## Calculated Debye temperature and mean nearest-neighbour distance for crystals that contain lutetium

Calculations with PBE in Quantum ESPRESSO were carried out for 6 crystals that contain lutetium, and the resulting Debye temperature and mean nearest-neighbour distance are tabulated below. Unlike the other values, the mean atomic mass is obtained from the formula alone.

\begin{tabular}{lrrrr}
\hline
crystal & structure & mean atomic mass (u) & elastic Debye temperature (K) & mean nearest-neighbour distance (Å) \\
\hline
LuY3N4 & Pm-3m & 62.21 & 566.1 & 2.43 \\
LuYN2 & P4/mmm & 72.97 & 531.8 & 2.41 \\
LuN & rock salt & 94.49 & 486.8 & 2.37 \\
NaLuO2 & I4\_1/amd & 57.49 & 434.3 & 2.22 \\
LuYO3 & P3m1 & 62.37 & 319.1 & 2.24 \\
LaLuSO2 & P3m1 & 75.59 & 202.3 & 2.23 \\
\hline
\end{tabular}

A Debye temperature of 566.1 K is calculated for LuY3N4, the highest value in the table. The lowest, 202.3 K, belongs to LaLuSO2. Crystals with a higher Debye temperature tend to have a larger mean nearest-neighbour distance as well. NaLuO2 does not follow this tendency. Compared with LuYO3, it has the higher Debye temperature (434.3 K against 319.1 K), but the smaller mean nearest-neighbour distance (2.22 Å against 2.24 Å). The mean Debye temperature is 318.6 K for the 3 crystals that contain oxygen and 528.2 K for all others in the table.